Point defects in crystals that contain sulfur: defect formation energy and gap between filled and empty levels

The rows hold 12 point defects in crystals that contain sulfur. Their defect formation energy and gap between filled and empty levels are calculated values, obtained with r2SCAN in VASP.

```
crystal    crystal structure                                                     defect  defect formation energy (eV)  gap between filled and empty levels (eV)
LaSc2S4I              P4/mmm                               Sc vacancy, cell of 31 atoms                         8.236                                       0.0
W2MoSeS5                   –  W vacancy (next to 5 S and 1 Se), sheet, cell of 26 atoms                         6.677                                       0.2
Rb4TeS                  R-3m                 Rb vacancy (4-fold site), cell of 23 atoms                         2.964                                       0.0
AlInS3                   R3c                           H interstitial, cell of 31 atoms                         1.748                                       0.0
PdS2                       –                        Pd vacancy, sheet, cell of 23 atoms                         1.735                                       0.0
SiS2                   I-42d                           S interstitial, cell of 25 atoms                         1.715                                       2.6
Ge4Te3S                   Cm                         Ge-on-S antisite, cell of 32 atoms                         1.524                                       0.0
Cd3HgSeS3               P3m1                          Se interstitial, cell of 33 atoms                         1.429                                       0.6
AgHgAsS3                  Cc                               Ag vacancy, cell of 35 atoms                         1.131                                       0.2
ZnCd2S3                 Imm2                        Cd-on-Zn antisite, cell of 30 atoms                         0.398                                       1.8
Pb4TeSe2S               C2/m                         Te-on-S antisite, cell of 32 atoms                         0.379                                       0.8
CdZnS2                 P-4m2                        Cd-on-Zn antisite, cell of 32 atoms                         0.369                                       1.9
```

Crystals with a higher defect formation energy tend to have a smaller gap between filled and empty levels. Exceptions exist. Take the W vacancy in W2MoSeS5: its defect formation energy, 6.677 eV, is higher than that of the Ge-on-S antisite in Ge4Te3S, 1.524 eV. Yet its gap between filled and empty levels, 0.2 eV, is larger than that of the Ge-on-S antisite in Ge4Te3S, 0.0 eV.

The defect formation energy ranges from 0.369 eV for the Cd-on-Zn antisite in CdZnS2 to 8.236 eV for the Sc vacancy in LaSc2S4I. Split the table. The 3 crystals that contain cadmium average 0.732 eV in defect formation energy, the remaining ones 2.901 eV. These defect energies assume no charge and exchange of atoms with the pure elements.